### Outward shift of the neighbours and maximum shift of a host atom: results for point defects in crystals that contain lithium

Calculations with PET-OMat-S in UPET gave outward shift of the neighbours and maximum shift of a host atom for 12 point defects in crystals that contain lithium, as tabulated below.

| crystal | crystal structure | defect | mean outward shift of neighbours (Å) | max. shift of a host atom (Å) |
|---|---|---|---|---|
| Li2S | antifluorite | Li vacancy, cell of 47 atoms | 0.18 | 0.202 |
| BaLi2Ta2O7 | I4/mmm | Ta vacancy, cell of 23 atoms | 0.15 | 0.375 |
| Li15Si4 | I-43d | Si vacancy, cell of 37 atoms | 0.13 | 0.209 |
| LiMnAs | P4/nmm | Li-on-Mn antisite, cell of 24 atoms | 0.10 | 0.101 |
| Li2CdAu | Heusler | Cd-on-Au antisite, cell of 32 atoms | 0.07 | 0.070 |
| Li3SbTe4 | P-43m | Te-on-Sb antisite, cell of 32 atoms | 0.06 | 0.065 |
| LiAgCl2 | Pmn2_1 | Ag vacancy, +0.5% biaxial strain in the (001) plane, cell of 31 atoms | 0.05 | 0.232 |
| LiCrAsBr | P3m1 | Cr vacancy, cell of 35 atoms | 0.03 | 0.163 |
| LiMgH3 | R3c | Li-on-Mg antisite, cell of 70 atoms | 0.03 | 0.178 |
| LiNbS2 | P6_3/mmc | S vacancy, cell of 31 atoms | 0.03 | 0.077 |
| Li2MgMn3O8 | R-3m | Mn-on-Li antisite, cell of 28 atoms | 0.03 | 0.114 |
| Li3Mg2 | C2/m | Li vacancy (next to 10 Li and 4 Mg), cell of 34 atoms | -0.04 | 0.216 |

At the top of the maximum shift of a host atom range is the Ta vacancy in BaLi2Ta2O7 with 0.375 Å. At the bottom is the Te-on-Sb antisite in Li3SbTe4 with 0.065 Å. In this table, maximum shift of a host atom and outward shift of the neighbours show no clear relation.